### Volume per atom, longitudinal speed of sound, elastic constant C11 and bulk modulus across a set of crystals of space group P-3m1 that contain sulfur

Here we look at 8 crystals of space group P-3m1 that contain sulfur. For each one, the volume per atom, longitudinal speed of sound, elastic constant C11 and bulk modulus were computed with PET-OMAD-S, using UPET, and the results are collected in the table.

```
crystal    volume per atom (Å³)  longitudinal speed of sound (km/s)  C11 (GPa)  bulk modulus (GPa)
CsLi3S2                    31.2                                2.67         15                   9
SnPb2Te2S                  30.0                                3.18         75                  47
Sn3Te2S                    28.3                                3.56         80                  49
GaIn2S3                    20.9                                3.90         90                  53
La2S3                      26.1                                4.04         85                  55
Ba2SnS3                    29.3                                4.20         79                  50
La2SO2                     19.6                                5.08        162                  94
LiGaS2                     16.2                                5.65        137                  66
```

A crystal with a higher elastic constant C11 will, more often than not, also have a higher bulk modulus. Not every pair follows this rule. Sn3Te2S has a higher elastic constant C11 than Ba2SnS3 (80 GPa against 79 GPa), yet its bulk modulus is lower: 49 GPa against 50 GPa.